For 9 sulfur interstitials in crystals that contain sulfur the calculated maximum gap near the Fermi level and maximum shift of a host atom are given below. The calculations used PBE and were run in the unnamed code.

```
crystal	crystal structure	defect	max. gap near the Fermi level (eV)	max. shift of a host atom (Å)
Cd3Hg2SeS4	R3m	S interstitial, cell of 31 atoms	0.201	1.53
KCrP2S7	C2	S interstitial, cell of 34 atoms	1.079	1.29
ZnCd2Se2S	I-4m2	S interstitial, cell of 31 atoms	0.593	1.20
InTlP2S7	C2	S interstitial, cell of 34 atoms	1.846	1.12
CdS	I-4m2	S interstitial, +2% biaxial strain in the (001) plane, cell of 33 atoms	0.640	1.09
ZnCdSeS	P3m1	S interstitial, cell of 37 atoms	0.755	1.04
Pb3Se2S	Immm	S interstitial, cell of 31 atoms	0.429	1.00
Pb7SeS6	C2/m	S interstitial, cell of 29 atoms	0.382	0.99
MgS	rock salt	S interstitial, cell of 33 atoms	2.479	0.97
```

Sorting by maximum gap near the Fermi level does not bring the maximum shifts of a host atom into any recognisable order. The S interstitial in MgS has the largest maximum gap near the Fermi level here, at 2.479 eV, and the S interstitial in Cd3Hg2SeS4 the smallest, at 0.201 eV.